Screening of films that contain tantalum: mean nearest-neighbour distance and density of states near the Fermi level

Calculations with PBEsol in the unnamed code provided the mean nearest-neighbour distance and density of states near the Fermi level of 16 films that contain tantalum, which are presented in the following table.

```
crystal,crystal structure,film,mean nearest-neighbour distance (Å),DOS within 0.2 eV of the Fermi level (states/eV per atom)
TaSi3C4(11-20),P3m1,7.9 Å,1.863,0.17
TaNbC2(11-20),P-6m2,7.4 Å,2.069,0.52
Ta2C(11-20),–,"8 Å, Ta at the surface",2.100,0.83
HfTa2NbC4(010),C2/m,7.9 Å,2.147,0.36
TaC(110),rock salt,11.0 Å,2.171,0.37
TaNb3S8(100),Cmmm,12.7 Å,2.372,0.55
Ta6SiAs2P3(11-20),–,"10 Å, Si at the surface",2.492,0.52
TiTaSi3Ge(110),–,"8 Å, Ge at the surface",2.518,0.54
Hf2TaSi2(100),P4/mbm,10.2 Å,2.567,0.75
TaNb2Ru4W(010),–,"12 Å, W at the surface",2.591,0.82
Ta3WMo2(010),Amm2,9.6 Å,2.609,1.06
Ta3WMo(100),–,"7 Å, Mo at the surface",2.636,0.96
Zr2TaGe2(100),P4/mbm,10.4 Å,2.661,0.84
Ta8W(100),I4/mmm,4.9 Å,2.697,0.69
TiTaAl4(010),Amm2,9.7 Å,2.723,0.53
Ta8Pt(100),I4/mmm,9.6 Å,2.760,1.09
```

The mean nearest-neighbour distance ranges from 1.863 Å for TaSi3C4(11-20) to 2.760 Å for Ta8Pt(100). Crystals with a larger mean nearest-neighbour distance tend to have a higher density of states near the Fermi level as well, although the trend is not without exceptions. An exception is TiTaAl4(010). Its mean nearest-neighbour distance (2.723 Å) is larger than that of Ta2C(11-20) (2.100 Å), yet its density of states near the Fermi level, 0.53 states/eV per atom, is lower than the 0.83 states/eV per atom of Ta2C(11-20).